Each row of the table is one of 13 films that contain zinc. The columns give the work function and surface energy. These are results of PBEsol calculations in VASP 6.6.1.

\begin{tabular}{lrrrr}
\hline
crystal & crystal structure & film & work function (eV) & surface energy (J/m²) \\
\hline
Ca2MgZnPd(100) & Imm2 & 4.4 Å & 2.9 & 0.79 \\
LiZn(111) & Fd-3m & 7.0 Å & 2.9 & 0.93 \\
Mg2ZnNiSn2(11-20) & R3m & 4.4 Å & 4.0 & 0.93 \\
LiZn3(0001) & P6\_3/mmc & 6.4 Å & 4.2 & 0.98 \\
Mg2ZnPd(110) & P4/mmm & 9.1 Å & 4.0 & 1.07 \\
VZn2Au(110) & P4/mmm & 5.8 Å & 4.6 & 1.50 \\
MgZnCdO3(100) & P2\_1/m & 5.5 Å & 4.1 & 1.75 \\
ZnCuPt2(110) & Heusler & 8.5 Å & 5.2 & 1.78 \\
Zn2PdPt(110) & Cmcm & 10.4 Å & 4.8 & 1.81 \\
ZnNi(110) & P4/mmm & 5.7 Å & 4.6 & 1.89 \\
Hf2ZnRe(110) & Heusler & 4.6 Å & 4.1 & 2.06 \\
Zr2ZnNiGe2(010) & Immm & 5.7 Å & 4.2 & 2.09 \\
MgZnO2(010) & Cmmm & 7.8 Å & 5.1 & 3.22 \\
\hline
\end{tabular}

The surface energy and the work function tend to rise together. There may be exceptions. An exception is Hf2ZnRe(110). Its surface energy of 2.06 J/m² is higher than the 1.50 J/m² of VZn2Au(110). Its work function of 4.1 eV is smaller than the 4.6 eV of VZn2Au(110).

Compare Zr2ZnNiGe2(010) with ZnCuPt2(110). The surface energy is 2.09 J/m² for Zr2ZnNiGe2(010) and 1.78 J/m² for ZnCuPt2(110). Zr2ZnNiGe2(010) thus has the higher surface energy. Its work function is nevertheless smaller, with 4.2 eV versus 5.2 eV. This is another exception. MgZnCdO3(100) (1.75 J/m²) and ZnCuPt2(110) (1.78 J/m²) are close in surface energy. In work function they are far apart, at 4.1 eV and 5.2 eV.